The table lists the net spin moments per atom of 8 crystals that contain oxygen, as calculated with PW91 in FLEUR MaX-R8.1. The geometries used here were obtained from an earlier relaxation with PBE. The mean atomic mass is derived from the chemical formula rather than from the calculations.

```
crystal,structure,net moment per atom (μB),mean atomic mass (u)
GdYAl2O6,R32,0.70,39.61
Co7AgO8,R-3m,0.02,40.52
GdBi2BrO4,P4/mmm,0.88,89.89
MnO,R-3m,0.00,35.47
ZnCoO2,P3m1,0.75,39.08
NdBi2BrO4,P4/mmm,0.37,88.26
MnCuO2,P4/mmm,0.00,37.62
RbErO2,R-3m,0.75,71.18
```

Crystals with a larger net spin moment per atom mostly have a higher mean atomic mass as well. One exception is given by ZnCoO2 and NdBi2BrO4, with values of net spin moment per atom of 0.75 μB and 0.37 μB and values of mean atomic mass of 39.08 u and 88.26 u. Here the crystal with the larger net spin moment per atom, ZnCoO2, has the lower mean atomic mass.